## Crystals that contain aluminium: mean nearest-neighbour distance and density

Below are 11 crystals that contain aluminium. Their mean nearest-neighbour distance and density come from calculations with revPBE in SIESTA 5.4.2. The mean atomic mass is fixed by the formula. The calculations do not change it.

```
crystal,mean nearest-neighbour distance (Å),mean atomic mass (u),density (g/cm³)
Al2PN (R3m),2.0525,24.7,2.641
Sc2AlN3 (Cmc2_1),1.9810,26.5,3.473
Sc4AlN5 (I4/mmm),2.1609,27.7,4.116
AlGaO3 (Cm),1.8565,28.9,4.574
YScAlN3 (I4mm),2.0798,33.8,4.603
Al5As2P3 (I-4m2),2.4364,37.8,2.795
AlNiCu2 (F-43m),2.5256,53.2,7.122
LuTa2AlO8 (P2),1.9558,57.7,8.142
Al4NiCu2Pt (Pmm2),2.5587,61.1,7.490
Al3NiPt (P3m1),2.4999,66.9,7.223
LaAlGe (I4_1md),2.7727,79.5,5.450
```

The mean atomic mass and the density tend to rise together. A crystal with a higher mean atomic mass usually has a higher density too. An exception is LaAlGe. Its mean atomic mass is higher than that of LuTa2AlO8, at 79.5 u against 57.7 u. Its density is lower, though, at 5.450 g/cm³ against 8.142 g/cm³. LaAlGe has heavier atoms than LuTa2AlO8, but it is less dense. The reason is that its atoms take up more room. The volume per atom is 24.2 Å³ for LaAlGe and 11.8 Å³ for LuTa2AlO8. Al5As2P3 and Sc4AlN5 are also an exception. Al5As2P3 has the higher mean atomic mass (37.8 u against 27.7 u), but its density is lower (2.795 g/cm³ against 4.116 g/cm³). The volume per atom is 22.4 Å³ for Al5As2P3. For Sc4AlN5 it is 11.2 Å³. This larger volume makes Al5As2P3 less dense, although its atoms are heavier.